The following table gives the density, volume per atom and band gap for 8 crystals of space group Amm2. These values come from AM05 calculations carried out in SIESTA.

| crystal | density (g/cm³) | volume per atom (Å³) | band gap (eV) |
|---|---|---|---|
| TiInBi2O6 | 7.71 | 14.572 | 0.000 |
| GeSnSbCl | 5.76 | 25.120 | 0.000 |
| Na2BrCl | 2.47 | 27.133 | 3.685 |
| ScTiBi2O6 | 7.50 | 13.428 | 0.000 |
| NbPb2BiO6 | 7.78 | 17.340 | 1.688 |
| KNbO3 | 4.64 | 12.895 | 1.799 |
| Cd3PbSe4 | 5.69 | 31.374 | 0.225 |
| Mg4GaInAg2S8 | 3.39 | 23.078 | 1.920 |

The density mostly decreases as the band gap increases. NbPb2BiO6 departs from this trend. Its band gap is larger than that of GeSnSbCl (1.688 eV against 0.000 eV), yet its density is higher (7.78 g/cm³ against 5.76 g/cm³).